Elemental crystals: calculated elastic constant C44, elastic constant C11 and volume per atom

The table below lists the elastic constant C44, elastic constant C11 and volume per atom of 10 elemental crystals, all calculated with PBE in CP2K.

| crystal | C44 (GPa) | C11 (GPa) | volume per atom (Å³) |
|---|---|---|---|
| Ba (bcc) | 10.36 | 11.9 | 63.511 |
| Sn (Pm-3m) | 4.19 | 101.3 | 30.122 |
| Sn (I4/mmm) | 17.48 | 51.8 | 28.664 |
| Hf (hcp) | 56.61 | 181.9 | 22.619 |
| As (R-3m) | 28.90 | 128.5 | 22.606 |
| Li (bcc) | 11.34 | 14.9 | 20.347 |
| Ga (I4/mmm) | 8.13 | 55.6 | 19.160 |
| Ir (hcp) | 101.50 | 619.1 | 14.485 |
| Cu (P6_3/mmc) | 39.72 | 216.6 | 12.186 |
| C (P6_3/mmc) | 465.09 | 1184.8 | 5.736 |

- The volume per atom and the elastic constant C11 mostly ran in opposite directions: crystals with a larger volume per atom generally showed a lower elastic constant C11.
- Comparing Sn (Pm-3m) with Li went against the tendency: the volume per atom of Sn (Pm-3m) was larger (30.122 Å³ against 20.347 Å³), yet its elastic constant C11 was higher (101.3 GPa against 14.9 GPa).
- The largest volume per atom in the table was found for Ba (63.511 Å³), the smallest volume per atom for C (5.736 Å³).

Volumes calculated with PBE are usually slightly larger than measured, so the densities reported here were likely slightly low.